# Films with (001) faces that contain oxygen: minimum direct gap, mean nearest-neighbour distance and ionisation energy

For 18 films with (001) faces that contain oxygen the table gives minimum direct gap, mean nearest-neighbour distance and ionisation energy, each value calculated at the r2SCAN level with VASP 6.6.1.

```
crystal,crystal structure,film,minimum direct gap (eV),mean nearest-neighbour distance (Å),ionisation energy (eV)
BaO(001),rock salt,8.4 Å,2.5,2.7124,3.212
Ba2PdO3(001),Immm,6.6 Å,0.7,2.2831,2.398
Sr2PdO3(001),Immm,19.1 Å,0.8,2.1842,2.915
Ag4WO4(001),I4/mmm,4.8 Å,1.6,2.1059,5.359
PbO2(001),rutile,6.8 Å,0.4,2.0903,7.108
BaTeO3(001),P2_1/m,6.8 Å,4.2,2.0460,5.338
Sb2O3(001),Pccn,8.1 Å,2.5,1.9907,5.730
Sc2TaNbO8(001),Immm,10.3 Å,2.5,1.9751,7.321
SnO2(001),P4_2/mnm,4.8 Å,1.2,1.9677,6.482
MgHf2O5(001),Cmcm,10.4 Å,4.4,1.9537,5.637
ZrHfO4(001),P-42_1m,6.4 Å,4.5,1.9526,6.522
LaNbO4(001),I4_1/a,5.9 Å,4.7,1.9436,7.047
TaNO(001),C2/m,12.8 Å,2.2,1.9356,6.284
ScNbO4(001),P2/c,10.1 Å,3.5,1.9214,7.017
MgTiO3(001),C2/m,6.4 Å,3.5,1.9081,7.099
CsClO4(001),F-43m,4.0 Å,6.4,1.7591,7.224
SiO2(001),rutile,9.4 Å,3.3,1.7128,7.018
SiGeO4(001),P2_1/c,7.0 Å,3.6,1.6949,7.466
```

Of all the crystals here, the mean nearest-neighbour distance is largest for BaO(001) (2.7124 Å) and smallest for SiGeO4(001) (1.6949 Å). Looking across the table, a higher ionisation energy tends to come with a smaller mean nearest-neighbour distance. The tendency does not hold for every pair. PbO2(001) has the higher ionisation energy (7.108 eV against 6.284 eV for TaNO(001)), yet its mean nearest-neighbour distance of 2.0903 Å is larger than that of TaNO(001), at 1.9356 Å.